**Table of surface energy and mean nearest-neighbour distance for films with (100) faces**

For 17 films with (100) faces, the surface energy and mean nearest-neighbour distance were calculated with SevenNet-0, using SevenNet 0.13.0, and are collected in the following table.

```
crystal       crystal structure    film  surface energy (J/m²)  mean nearest-neighbour distance (Å)
Zn2Al5(100)                C2/m   9.4 Å                    0.6                                 2.69
WGe2(100)                I4/mmm  11.6 Å                    1.1                                 2.63
TiGe2(100)                 Fddd   6.2 Å                    1.0                                 2.58
AlCu3(100)                 Pmmn   4.2 Å                    1.2                                 2.56
HfIrSi2(100)             Pmn2_1   8.1 Å                    1.0                                 2.50
FeNi3(100)               I4/mmm   5.3 Å                    2.0                                 2.47
FeNi(100)                  C2/m  16.5 Å                    1.7                                 2.46
NiGe(100)                  Pnma  13.5 Å                    1.4                                 2.39
NiPtSi(100)               I-4m2   9.7 Å                    1.4                                 2.37
MnFe6(100)                 C2/m   4.4 Å                    1.9                                 2.36
Al4GaP5(100)                I-4   8.7 Å                    1.3                                 2.34
TaNb3N4(100)               Imm2   4.4 Å                    1.6                                 2.11
NiPdB(100)               Pmn2_1   7.7 Å                    1.8                                 1.98
LiCuO2(100)                C2/m  12.5 Å                    0.2                                 1.91
LuC2(100)                I4/mmm   3.5 Å                    0.9                                 1.67
SiO2(100)              P4_12_12   7.5 Å                    0.5                                 1.63
AlB2N3(100)               I-4m2   4.1 Å                    1.9                                 1.58
```

- Within this table, the mean nearest-neighbour distance gives no clear indication of the surface energy.
- The mean nearest-neighbour distance is largest for Zn2Al5(100) (2.69 Å) and smallest for AlB2N3(100) (1.58 Å).
- For HfIrSi2(100) and FeNi3(100), the mean nearest-neighbour distance is nearly the same, 2.50 Å against 2.47 Å. Their surface energies, however, are clearly different, 1.0 J/m² against 2.0 J/m².